For 9 crystals that contain palladium, I calculated the densities of states near the Fermi level with PBE, using CP2K 2026.2. The values are collected below. The mean atomic mass follows from the formula alone and was not calculated.

| crystal | structure | mean atomic mass (u) | DOS within 0.2 eV of the Fermi level (states/eV per atom) |
|---|---|---|---|
| ZrPdSi2 | Pmn2_1 | 63 | 0.28 |
| NiPdGe | P4/nmm | 79 | 0.18 |
| Co3PdSi4 | R3 | 49 | 0.45 |
| Ti2Ni3PdSi2 | Pmm2 | 54 | 0.56 |
| Au5Pd3 | P4mm | 163 | 0.59 |
| K2PdH4 | I4/mmm | 27 | 0.18 |
| Ga2AuPd | Heusler | 111 | 0.30 |
| Ni2Pd2SiGe | P-6m2 | 72 | 0.56 |
| Ni3Pd2PtSi3 | Amm2 | 74 | 0.25 |

The density of states near the Fermi level and the mean atomic mass vary largely independently of each other in these data.